The table lists the volume per atom, minimum optical phonon frequency and Debye temperature of 11 crystals that contain selenium. All values were calculated with PBEsol in VASP 6.6.1.

| crystal | volume per atom (Å³) | min. optical phonon at Γ (cm⁻¹) | elastic Debye temperature (K) |
|---|---|---|---|
| Al2Se2S (Imm2) | 23.7 | 84.84 | 279.0 |
| MgZn2SeS2 (Imm2) | 21.3 | 72.92 | 309.1 |
| In2Cu2SeS3 (C2) | 21.6 | 65.70 | 267.2 |
| MgPbTeSe (R3m) | 26.9 | 64.54 | 218.5 |
| Ca2CdSe2F2 (P-4m2) | 19.6 | 60.71 | 307.1 |
| Zn3TeSeS (Imm2) | 23.1 | 55.29 | 272.2 |
| GeSn3Se4 (R3m) | 25.6 | 44.25 | 227.6 |
| Cd2SeS (P4/mmm) | 21.1 | 38.85 | 274.6 |
| TaAu3Te2Se2 (Cmm2) | 28.3 | 34.90 | 155.9 |
| Ag4TeSe (Pc) | 20.7 | 33.27 | 161.5 |
| Cu2Ag2TeSe (P4mm) | 18.1 | 30.72 | 159.3 |

Of all crystals listed, MgZn2SeS2 has the highest Debye temperature (309.1 K). TaAu3Te2Se2 has the lowest Debye temperature (155.9 K). In this table, Debye temperature and minimum optical phonon frequency mostly rise together. A few crystals may depart from this. Compare Cd2SeS with MgPbTeSe. The Debye temperature is 274.6 K for Cd2SeS and 218.5 K for MgPbTeSe. The minimum optical phonon frequency, however, is 38.85 cm⁻¹ for Cd2SeS and 64.54 cm⁻¹ for MgPbTeSe, so that of Cd2SeS is lower. Compare Al2Se2S and Cd2SeS. Their Debye temperatures are 279.0 K and 274.6 K, nearly equal. Their minimum optical phonon frequencies are 84.84 cm⁻¹ and 38.85 cm⁻¹, clearly different. Of the crystals listed, 5 contain tellurium. These have a mean Debye temperature of 193.5 K, compared with 277.4 K for the remainder.